**Calculated net spin moment per atom, density and mean nearest-neighbour distance of crystals of space group P-3m1 that contain sulfur**

The table below lists the net spin moment per atom, density and mean nearest-neighbour distance of 8 crystals of space group P-3m1 that contain sulfur, calculated with PBEsol in GPAW 26.7.0. The mean atomic mass is derived from the formula alone and is included for reference.

```
crystal    mean atomic mass (u)  net moment per atom (μB)  density (g/cm³)  mean nearest-neighbour distance (Å)
LiCrS2                       31                      0.75             3.33                                2.438
Ba2MnSiS6                    55                      0.30             4.27                                2.502
NaCrS2                       35                      0.75             3.30                                2.510
MnZnS2                       46                      1.21             4.73                                2.525
Ba2VCrS6                     57                      0.25             4.50                                2.532
Ba2VGeS6                     59                      0.10             4.49                                2.573
Ba2HfVS6                     70                      0.04             5.13                                2.584
CaMn2S3                      41                      1.59             3.75                                2.591
```

There is a broad tendency for a higher density to go with a higher mean atomic mass. Compare MnZnS2 with Ba2VGeS6: the former has the higher density, at 4.73 g/cm³ against 4.49 g/cm³, but its mean atomic mass of 46 u is lower than the 59 u of Ba2VGeS6. Ba2VGeS6 has the heavier atoms, yet MnZnS2 is the denser crystal. This comes from the larger volume per atom of Ba2VGeS6, 21.9 Å³ against 16.2 Å³.

The calculations cannot confirm that all of these crystals can be made. Some have so far been described only on paper.